## Minimum direct gap and density of crystals that contain gallium

The table lists the minimum direct gap and density of 11 crystals that contain gallium, as calculated with SCAN in VASP 6.6.1. The mean atomic mass is not a result of the calculations but follows from the chemical formula.

\begin{tabular}{lrrr}
\hline
crystal & minimum direct gap (eV) & density (g/cm³) & mean atomic mass (u) \\
\hline
GaN (wurtzite) & 2.23 & 6.101 & 42 \\
Al3GaIn4N8 (Cm) & 1.14 & 5.783 & 45 \\
GaAs (wurtzite) & 0.67 & 5.282 & 72 \\
AlGaO3 (R3m) & 3.76 & 5.073 & 29 \\
ScGaSb2 (P3m1) & 0.67 & 4.592 & 90 \\
ScAl6GaN8 (C2/m) & 3.41 & 4.579 & 24 \\
Al2GaN3 (P3m1) & 3.48 & 4.282 & 28 \\
GaP (wurtzite) & 1.68 & 4.135 & 50 \\
GaP (zinc blende) & 2.18 & 4.122 & 50 \\
GaAl3N4 (Cm) & 4.09 & 4.043 & 26 \\
Al4GaP5 (Imm2) & 1.93 & 2.709 & 33 \\
\hline
\end{tabular}

The minimum direct gap decreases at every step of the series GaN 2.23 eV, GaP (wurtzite) 1.68 eV, GaAs 0.67 eV, in which a single element moves down its group. In most cases, the minimum direct gap is smaller where the mean atomic mass is higher.

One departure is seen for AlGaO3, whose mean atomic mass of 29 u is higher than the 24 u of ScAl6GaN8, while its minimum direct gap of 3.76 eV is larger than the 3.41 eV of ScAl6GaN8. The 6 crystals that contain aluminium have a mean minimum direct gap of 2.97 eV, against 1.49 eV for the remaining ones.